Crystals of space group P-31m: maximum atomic spin moment and lattice parameter c

This table lists the maximum atomic spin moment and lattice parameter c of 17 crystals of space group P-31m. The values were calculated with PBE in VASP 6.6.1.

| crystal | max. spin moment of an atom (μB) | c (Å) |
|---|---|---|
| NiAs2O6 | 1.6 | 4.482 |
| Cr10Si6B | 0.7 | 4.677 |
| Fe10Si6C | 1.6 | 4.698 |
| MnAs2O6 | 4.5 | 4.737 |
| V10Si6B | 0.0 | 4.858 |
| CoCu4Si3 | 0.0 | 4.860 |
| Mn4CoGe3 | 3.0 | 4.911 |
| Mn4FeGe3 | 3.1 | 4.917 |
| Ti10CoHg6 | 0.0 | 5.221 |
| Ta10Ga7Ni | 0.0 | 5.415 |
| Cr10FeSb6 | 3.1 | 5.440 |
| TiCr2Mo3N6 | 1.2 | 5.441 |
| Ti8V2CuSn6 | 0.3 | 5.465 |
| Hf8Ti2FeGe7 | 1.5 | 5.554 |
| Nb10FeSn7 | 2.3 | 5.635 |
| Hf10MnSn7 | 0.0 | 5.877 |
| Sc10FeGe6Sn | 2.1 | 5.955 |

In this table, the maximum atomic spin moment and the lattice parameter c are not clearly related.